### Crystals of space group Cc that contain oxygen: maximum zone-centre phonon frequency without LO shift, formation energy, transverse speed of sound and minimum optical phonon frequency

Below are maximum zone-centre phonon frequency without LO shift, formation energy, transverse speed of sound and minimum optical phonon frequency for 9 crystals of space group Cc that contain oxygen. The values come from SevenNet-l3i5 calculations run in SevenNet.

```
crystal    max. phonon at Γ, no LO shift (cm⁻¹)  formation energy (eV/atom)  transverse speed of sound (km/s)  min. optical phonon at Γ (cm⁻¹)
Mg2SiGeO6                                 977.4                      -2.458                               3.9                               95
ZrSiN2O                                   947.2                      -1.796                               3.6                              120
NbSbO5                                    888.5                      -1.905                               3.4                              109
NbAsO5                                    903.8                      -1.731                               3.1                              118
GeCO4                                    1122.7                      -1.227                               3.1                               79
HfSiN2O                                   945.8                      -1.890                               3.0                              109
SiGeP2O                                   746.6                      -0.590                               2.6                               84
Ga2CdO4                                   712.5                      -1.556                               2.0                               49
SiGeAs2O                                  760.1                      -0.511                               1.8                               53
```

Minimum optical phonon frequency and transverse speed of sound tend to rise together. A higher minimum optical phonon frequency usually comes with a higher transverse speed of sound. NbAsO5 and Mg2SiGeO6 go against this. NbAsO5 has the higher minimum optical phonon frequency (118 cm⁻¹ against 95 cm⁻¹), yet its transverse speed of sound is lower: 3.1 km/s against 3.9 km/s. Of all entries, ZrSiN2O shows the highest minimum optical phonon frequency (120 cm⁻¹) and Ga2CdO4 the lowest (49 cm⁻¹). Mean minimum optical phonon frequency: 78 cm⁻¹ for the 4 crystals that contain germanium, 101 cm⁻¹ for the others.